The table lists the elastic constant C44 and volume per atom of 16 crystals of space group P-6m2, calculated with MACE-MPA-0 in MACE.

| crystal | C44 (GPa) | volume per atom (Å³) |
|---|---|---|
| PtRu7 | 149.0 | 14.068 |
| TaVBe2Ga2 | 141.7 | 12.732 |
| Ti4AlInO2 | 91.4 | 13.628 |
| SiC | 80.6 | 10.935 |
| GaFe2Si | 69.5 | 14.011 |
| TaVN2 | 57.0 | 9.943 |
| Al2Ni7Si2 | 56.7 | 12.041 |
| TiCo4W | 56.6 | 12.272 |
| TbGaAs | 44.8 | 21.186 |
| Sc2CdPbO6 | 34.3 | 14.084 |
| Fe3Mo3Sn2 | 30.4 | 15.569 |
| BaCdPt | 21.2 | 29.482 |
| GaInCu2Pd2 | 19.4 | 15.193 |
| NaMg14Ta | 17.4 | 22.467 |
| TiCo2Pt2Ge | 15.1 | 14.181 |
| Li7Mg | 7.2 | 20.064 |

The volume per atom is largest for BaCdPt and smallest for TaVN2, with values of 29.482 Å³ and 9.943 Å³. The volume per atom and the elastic constant C44 tend to move in opposite directions: where the volume per atom is larger, the elastic constant C44 is usually lower. Compare PtRu7 and TaVN2: the volume per atom of PtRu7 is larger (14.068 Å³ against 9.943 Å³), while its elastic constant C44 of 149.0 GPa is higher than the 57.0 GPa of TaVN2. Similar volumes per atom do not imply similar elastic constants C44: PtRu7 and TiCo2Pt2Ge have volumes per atom of 14.068 Å³ and 14.181 Å³ but elastic constants C44 of 149.0 GPa and 15.1 GPa.